Calculated minimum direct gaps of crystals that contain oxygen

Take 11 crystals that contain oxygen. Their minimum direct gaps, as listed below, were obtained from LAK calculations in VASP. Before these calculations, the crystal structures had been relaxed. The method for that was r2SCAN. The mean atomic mass is given by the composition. The calculations do not produce it.

| crystal | minimum direct gap (eV) | mean atomic mass (u) |
|---|---|---|
| Mg3Zr2O7 (Cmc2_1) | 5.078 | 31 |
| SrHfO3 (I4/mcm) | 4.938 | 63 |
| LuTa3O9 (P2_1/m) | 4.245 | 66 |
| GeO2 (P6_3/mmc) | 3.965 | 35 |
| ZrTi2Pb3O9 (Cmmm) | 2.733 | 64 |
| AlBiO3 (cubic perovskite) | 2.730 | 57 |
| NaNbO3 (Cmcm) | 2.421 | 33 |
| CdGeO3 (R-3c) | 2.138 | 47 |
| CrGeO3 (R-3) | 1.231 | 35 |
| FeSbO2F2 (C2/c) | 1.209 | 41 |
| Ba2PdO3 (Immm) | 1.026 | 72 |

In the table, Mg3Zr2O7 has the largest minimum direct gap. That value is 5.078 eV. At the other end sits Ba2PdO3, with 1.026 eV. The minimum direct gap and the mean atomic mass do not track each other here. Knowing one tells you little about the other.